### Crystals of space group R-3m: linear thermal expansion coefficient at 300 K, Grüneisen parameter and transverse speed of sound

The following table gives linear thermal expansion coefficient at 300 K, Grüneisen parameter and transverse speed of sound for 14 crystals of space group R-3m. Each value is a calculated one. The method is PET-OMAD-S, and the program is UPET.

```
crystal,linear thermal expansion at 300 K (×10⁻⁶/K),Grüneisen parameter at 300 K,transverse speed of sound (km/s)
Li3Ga2,30.0,1.4,2.90
CdPb3S4,21.0,2.2,1.78
InAgSe2,19.7,2.2,1.82
RbScSe2,17.5,1.5,2.36
LiGaO2,14.8,1.5,3.84
LiRhO2,13.8,1.4,2.76
LaOF,12.5,1.8,3.71
LuOF,11.5,1.6,3.28
Mg2HfB6,7.7,1.5,5.27
ZrTa2B6,6.4,1.7,4.37
Ti2TaB6,6.1,1.5,5.67
NbV2B6,5.7,1.3,5.88
ScTi2B6,5.7,1.2,7.21
ZrTi2B6,4.0,1.0,6.58
```

Crystals with a larger linear thermal expansion coefficient at 300 K mostly have a lower transverse speed of sound. Li3Ga2 and InAgSe2 go against this trend. Li3Ga2 has the larger linear thermal expansion coefficient at 300 K of the two, 30.0 ×10⁻⁶/K against 19.7 ×10⁻⁶/K. Yet its transverse speed of sound is higher: 2.90 km/s against 1.82 km/s. The smallest linear thermal expansion coefficient at 300 K belongs to ZrTi2B6 (4.0 ×10⁻⁶/K). The largest belongs to Li3Ga2 (30.0 ×10⁻⁶/K).